# Computed maximum atomic spin moment, maximum gap near the Fermi level and distance to the site's neighbours for point defects in crystals that contain germanium

We calculated the maximum atomic spin moment, maximum gap near the Fermi level and distance to the site's neighbours of 6 point defects in crystals that contain germanium with PBE in VASP. The table collects the results.

```
crystal    crystal structure                                                                defect  max. spin moment of an atom (μB)  max. gap near the Fermi level (eV)  mean distance to neighbours (Å)
HfGeO4                P6_3mc                                            Ga-doped, cell of 36 atoms                               0.1                               4.300                             1.84
GeSeS                     Cc                                                                25% Ga                               0.3                               1.461                             2.39
Si2GeO6                   C2                                                               16.7% H                               0.3                               3.588                             2.01
ZnGeO3                   R-3                                                               12.5% B                               0.2                               1.874                             2.15
BaHgGeSe4               Ama2                                             B-doped, cell of 28 atoms                               0.3                               1.059                             2.08
SiGeO4                   I-4  In-doped, +2.25% biaxial strain in the (001) plane, cell of 24 atoms                               0.1                               3.726                             2.04
```

In the table, the largest distance to the site's neighbours belongs to GeSeS with 25% Ga (2.39 Å) and the smallest distance to the site's neighbours to Ga-doped HfGeO4 (1.84 Å). Where the distance to the site's neighbours is larger, the maximum gap near the Fermi level is mostly smaller. One exception is GeSeS with 25% Ga, whose distance to the site's neighbours (2.39 Å) is larger than that of B-doped BaHgGeSe4 (2.08 Å) while its maximum gap near the Fermi level (1.461 eV) is larger than that of B-doped BaHgGeSe4 (1.059 eV).